Basal-plane products of resistivity and mean free path of crystals of space group P3m1 that contain phosphorus

We start from a table of 6 crystals of space group P3m1 that contain phosphorus. The columns give the basal-plane products of resistivity and mean free path, which were obtained from PBEsol calculations run in VASP. One column is different: the mean atomic mass is simply taken from the formula of each crystal.

| crystal | mean atomic mass (u) | basal-plane product of resistivity and mean free path (×10⁻¹⁶ Ω m²) |
|---|---|---|
| TaVMoP3 | 70.13 | 15.3 |
| In3PN2 | 67.24 | 54.2 |
| Ga3PN2 | 44.69 | 55.0 |
| TaWMoP3 | 92.28 | 13.9 |
| TaNbMoP3 | 77.12 | 16.5 |
| Al3PN2 | 23.32 | 27.4 |

Now compare mean atomic mass with basal-plane product of resistivity and mean free path. On the whole, the crystals with a higher mean atomic mass are the ones whose basal-plane product of resistivity and mean free path is smaller. Compare In3PN2 and Al3PN2. In3PN2 has the higher mean atomic mass, 67.24 u against 23.32 u. But its basal-plane product of resistivity and mean free path, 54.2 ×10⁻¹⁶ Ω m², is larger than the 27.4 ×10⁻¹⁶ Ω m² of Al3PN2.

If we pick out the 3 crystals that contain molybdenum, their mean basal-plane product of resistivity and mean free path is 15.2 ×10⁻¹⁶ Ω m², compared with 45.5 ×10⁻¹⁶ Ω m² for the remaining ones. The basal-plane product of resistivity and mean free path ranges from 13.9 ×10⁻¹⁶ Ω m² for TaWMoP3 up to 55.0 ×10⁻¹⁶ Ω m² for Ga3PN2.